Point defects in crystals that contain tin: change in volume per atom, density of states near the Fermi level and distance to the site's neighbours

Listed below are 15 point defects in crystals that contain tin with their change in volume per atom, density of states near the Fermi level and distance to the site's neighbours. These are calculated values, obtained with r2SCAN+rVV10 in the unnamed code.

```
crystal     crystal structure                      defect  change in volume (%)  DOS within 0.4 eV of the Fermi level (states/eV per atom)  mean distance to neighbours (Å)
Si2GeSnC2                P3m1   P-doped, cell of 36 atoms                  2.91                                                       0.13                             2.35
PtSn2                fluorite  Ni-doped, cell of 24 atoms                 -1.32                                                       0.33                             2.72
TaSn2Se4S2               P3m1   N-doped, cell of 36 atoms                 -0.39                                                       0.24                             2.04
SnO                    P4/nmm   P-doped, cell of 32 atoms                  2.58                                                       0.10                             2.49
Sn                    diamond  Li-doped, cell of 32 atoms                 -1.15                                                       0.27                             2.63
Ni4CuAuSn2               R-3m                      25% Co                 -0.40                                                       0.69                             2.79
Ge3Sn5                  P-43m  As-doped, cell of 32 atoms                  0.86                                                       0.12                             2.72
CuPd2Sn                P4/mmm                    12.5% Pb                  0.73                                                       0.39                             2.82
NiCuPdSn                 Pmmm                      25% Ag                  1.33                                                       0.43                             2.74
GeSn6C5                  P3m1   B-doped, cell of 36 atoms                  0.44                                                       0.05                             2.22
NiCuPd4Sn2               Pmmm  Ag-doped, cell of 32 atoms                  1.69                                                       0.40                             2.79
LaNi2SiSn                I4mm  In-doped, cell of 25 atoms                  2.57                                                       0.62                             2.72
Ir5Sn7                   I4mm  Pt-doped, cell of 36 atoms                  0.37                                                       0.31                             2.80
Nb4Sn3                 I4/mmm  Ga-doped, cell of 35 atoms                 -0.84                                                       0.54                             3.13
TiSnSe                   P3m1                    11.1% In                 -0.40                                                       0.63                             3.24
```

Crystals with a larger distance to the site's neighbours tend, on the whole, to have a higher density of states near the Fermi level as well. For Pt-doped Ir5Sn7 and In-doped LaNi2SiSn the tendency is reversed. The distance to the site's neighbours is 2.80 Å for Pt-doped Ir5Sn7 and 2.72 Å for In-doped LaNi2SiSn, while the density of states near the Fermi level is 0.31 states/eV per atom and 0.62 states/eV per atom, so that the density of states near the Fermi level of Pt-doped Ir5Sn7 is lower despite its larger distance to the site's neighbours. Of the crystals in the table, 3 contain germanium. Their mean density of states near the Fermi level is 0.10 states/eV per atom, while that of the others is 0.41 states/eV per atom. Ni4CuAuSn2 with 25% Co and CuPd2Sn with 12.5% Pb have nearly the same distance to the site's neighbours (2.79 Å and 2.82 Å) but clearly different values of density of states near the Fermi level (0.69 states/eV per atom and 0.39 states/eV per atom). At 0.69 states/eV per atom, the density of states near the Fermi level of Ni4CuAuSn2 with 25% Co is the highest in the table. That of B-doped GeSn6C5, at 0.05 states/eV per atom, is the lowest.